## Computed minimum optical phonon frequency, Fermi velocity and mean nearest-neighbour distance of crystals of space group P-6m2 that contain tungsten

Calculated here with PBEsol in the unnamed plane-wave code: minimum optical phonon frequency, Fermi velocity and mean nearest-neighbour distance of 9 crystals of space group P-6m2 that contain tungsten, one row per crystal.

```
crystal	min. optical phonon at Γ (cm⁻¹)	mean Fermi velocity (×10⁵ m/s)	mean nearest-neighbour distance (Å)
TaAlW	-177	4.94	2.6721
WMoN2	119	6.37	2.1609
TaWSi2	129	4.78	2.5492
ZrWGe2	132	3.76	2.5626
W2SiC	145	4.89	2.2885
ZrWSi2	149	4.01	2.4545
TiWSi2	162	4.64	2.5768
VWN2	215	4.50	2.1042
TiWN2	228	2.40	2.1391
```

At the top of the range sits WMoN2, with a Fermi velocity of 6.37 ×10⁵ m/s. TiWN2 is at the bottom with 2.40 ×10⁵ m/s. Crystals with a higher minimum optical phonon frequency tend to have a lower Fermi velocity, though not in every case. An exception is TiWSi2 against ZrWGe2. Its minimum optical phonon frequency is higher (162 cm⁻¹ against 132 cm⁻¹), yet its Fermi velocity is higher (4.64 ×10⁵ m/s against 3.76 ×10⁵ m/s).

In this table, a minus sign on a phonon frequency means that the frequency is imaginary, and with such a mode the structure cannot be stable in its present form.